## Table of band gaps for crystals that contain lithium

Calculations with HSE06@PBE in GPAW 26.7.0 give the band gaps of the 6 crystals that contain lithium listed below. The geometries are those obtained by relaxing each crystal with PBE+D3(BJ). Unlike the other columns, the mean atomic mass comes from the chemical formula, not from the calculations.

\begin{tabular}{lrr}
\hline
crystal & mean atomic mass (u) & band gap (eV) \\
\hline
LiInI2Br2 (P2/m) & 89 & 2.21 \\
LiLaO2 (P4/mmm) & 44 & 2.56 \\
LiH2N (Pccn) & 6 & 4.62 \\
LiYH2F2 (R3m) & 23 & 4.95 \\
LiH2N (Fddd) & 6 & 4.96 \\
LiAlNCl (R3m) & 21 & 5.67 \\
\hline
\end{tabular}

The band gap ranges from 2.21 eV for LiInI2Br2 to 5.67 eV for LiAlNCl. As a rule, though not without exceptions, a larger band gap goes with a lower mean atomic mass in this table. LiAlNCl and LiH2N (Pccn) go against the tendency. With 5.67 eV against 4.62 eV, the band gap of LiAlNCl is larger, while its mean atomic mass, 21 u, is higher than that of LiH2N (Pccn), 6 u. Among the 3 crystals that contain nitrogen, the mean band gap is 5.08 eV. The other crystals give a mean of 3.24 eV.